I calculated the minimum direct gap, static permittivity and mean nearest-neighbour distance of 10 crystals that contain tin with LDA in VASP 6.6.1 and list the results in the table below.

```
crystal           structure  minimum direct gap (eV)  static relative permittivity  mean nearest-neighbour distance (Å)
SnSiO4                   Pc                      2.7                          7.50                                 1.73
SnF2               fluorite                      3.3                        202.57                                 2.48
SnO2                 P3_221                      1.4                         10.34                                 1.95
Hf4TiSi2SnO16         P-4m2                      3.8                         21.15                                 1.80
Hf2SiSnO8             I-4m2                      3.6                         32.12                                 1.83
SiGeSnN4             P2_1/m                      1.9                         10.70                                 1.80
BaSrTiSnO6             Pmm2                      3.1                         37.67                                 2.10
Li2MoSnO6               R-3                      2.8                         27.93                                 1.92
SnO2                  Fd-3m                      1.7                          6.79                                 1.90
HfPtSn         half-Heusler                      1.9                         19.56                                 2.72
```

A larger minimum direct gap mostly goes along with a higher static permittivity in this set. An exception is found for Hf4TiSi2SnO16 and BaSrTiSnO6: the minimum direct gap of Hf4TiSi2SnO16 is larger (3.8 eV against 3.1 eV), yet its static permittivity is lower (21.15 against 37.67). The 7 crystals that contain oxygen have a mean static permittivity of 20.50, against 77.61 for the rest. Of all entries, SnF2 has the highest static permittivity (202.57) and SnO2 (Fd-3m) the lowest (6.79).